### Films with (11-20) faces that contain arsenic and their calculated ionisation energy, electron affinity and minimum direct gap

The table below lists the ionisation energy, electron affinity and minimum direct gap of 6 films with (11-20) faces that contain arsenic, which we calculate with HSE06 in VASP. For the structures, we rely on a prior relaxation with PBE.

| crystal | crystal structure | film | ionisation energy (eV) | electron affinity (eV) | minimum direct gap (eV) |
|---|---|---|---|---|---|
| CaGa2As2(11-20) | R-3m | 4.0 Å | 4.4 | 2.715 | 1.7 |
| Li2Zn2AsP(11-20) | R3m | 8.3 Å | 4.5 | 2.556 | 1.9 |
| In2AsP(11-20) | R3m | 6.4 Å | 5.4 | 4.264 | 1.5 |
| Ga2In2AsP3(11-20) | R3m | 10.2 Å | 5.5 | 3.892 | 1.8 |
| Al3As2P(11-20) | P3m1 | 6.0 Å | 5.9 | 4.903 | 1.1 |
| AlAs(11-20) | wurtzite | 8.1 Å | 6.0 | 3.552 | 2.4 |

In most cases, a crystal with a larger minimum direct gap has a smaller electron affinity. An exception is Ga2In2AsP3(11-20): its minimum direct gap of 1.8 eV is larger than that of CaGa2As2(11-20) (1.7 eV), while its electron affinity of 3.892 eV is larger than that of CaGa2As2(11-20) (2.715 eV). The minimum direct gap ranges from 1.1 eV for Al3As2P(11-20) to 2.4 eV for AlAs(11-20).